The following table collects calculated values of the mean nearest-neighbour distance, minimum direct gap, surface energy and electron affinity for 10 films with (11-20) faces. Each value was obtained with WC, as implemented in SIESTA 5.4.2.

| crystal | crystal structure | film | mean nearest-neighbour distance (Å) | minimum direct gap (eV) | surface energy (J/m²) | electron affinity (eV) |
|---|---|---|---|---|---|---|
| AlInAs2(11-20) | R3m | 6.3 Å | 2.5112 | 0.56 | 0.71 | 4.67 |
| In2PN(11-20) | P3m1 | 7.8 Å | 2.2292 | 0.76 | 0.51 | 4.51 |
| Bi(11-20) | R-3m | 6.9 Å | 2.9521 | 0.33 | 0.52 | 4.19 |
| AgInTe2(11-20) | R3m | 4.7 Å | 2.7403 | 1.59 | 0.22 | 3.86 |
| CaHgI2F2(11-20) | R-3m | 7.8 Å | 2.4494 | 2.33 | 0.18 | 3.85 |
| ZnSnTeC(11-20) | R3m | 3.8 Å | 2.1583 | 1.48 | 0.52 | 3.82 |
| CdZnS2(11-20) | P3m1 | 7.9 Å | 2.3503 | 2.38 | 0.42 | 3.74 |
| Zn2TeS(11-20) | R3m | 6.1 Å | 2.3864 | 2.02 | 0.38 | 3.69 |
| In2SbAs(11-20) | R3m | 4.4 Å | 2.6714 | 1.60 | 0.40 | 3.56 |
| K4NaCl5(11-20) | R-3m | 6.6 Å | 2.9749 | 4.51 | 0.33 | 0.82 |

The electron affinity ranges from 0.82 eV for K4NaCl5(11-20) to 4.67 eV for AlInAs2(11-20). A larger minimum direct gap usually goes together with a smaller electron affinity in this table. CaHgI2F2(11-20) and In2SbAs(11-20) run against this tendency. CaHgI2F2(11-20) has the larger minimum direct gap (2.33 eV against 1.60 eV), yet its electron affinity is larger (3.85 eV against 3.56 eV).